**Crystals that contain antimony: formation energy and minimum direct gap**

Calculations with PBE+D3(BJ), run in VASP, supply the formation energy and minimum direct gap of the 19 crystals that contain antimony in the table.

| crystal | structure | formation energy (eV/atom) | minimum direct gap (eV) |
|---|---|---|---|
| Sc2Sb2Te3Se3 | Pm | −0.73 | 0.514 |
| Sb4TeSeS2I4 | Pm | −0.47 | 1.096 |
| BiSbBr6 | C2 | −0.90 | 2.285 |
| Sb2S3 | Pnma | −0.38 | 1.203 |
| CdSbS3 | C2/m | −0.27 | 1.240 |
| GaSb3Te3Se3 | P3m1 | −0.23 | 0.234 |
| Sb3AsTe4Se2 | Pm | −0.12 | 0.204 |
| CuSbPCl | P3m1 | −0.17 | 0.811 |
| CuSbBr2F2 | Pmn2_1 | −1.17 | 0.936 |
| ScSbI6 | R3 | −1.13 | 2.143 |
| Sb8Te3Se9 | Pm | −0.21 | 0.562 |
| LiSbBr2F2 | Pmn2_1 | −1.80 | 2.850 |
| LiNbSb2O6 | P4mm | −1.74 | 1.132 |
| AlSb2AsP2 | Cm | 0.06 | 0.512 |
| Al3SbAs2 | I-4m2 | −0.28 | 1.193 |
| BSbN2 | R3 | −0.36 | 2.454 |
| Cu2BiSbS4 | P2_1/m | −0.34 | 0.871 |
| SbSeS | C2/m | −0.27 | 0.906 |
| Cu2BiSbTe4 | P2_1/m | −0.04 | 0.624 |

The formation energy ranges from −1.80 eV/atom for LiSbBr2F2 to 0.06 eV/atom for AlSb2AsP2. As a rule, the crystals with the larger minimum direct gap show the lower formation energy. One exception involves CdSbS3 and Sc2Sb2Te3Se3. Although CdSbS3 has the larger minimum direct gap, with 1.240 eV against 0.514 eV, its formation energy of −0.27 eV/atom is higher than that of Sc2Sb2Te3Se3, −0.73 eV/atom. Of the crystals in the table, 3 contain bromine. Their mean formation energy is −1.29 eV/atom, against −0.42 eV/atom for the remainder. The minimum direct gap hardly separates Sc2Sb2Te3Se3 from AlSb2AsP2, at 0.514 eV and 0.512 eV, while the formation energy does, at −0.73 eV/atom and 0.06 eV/atom.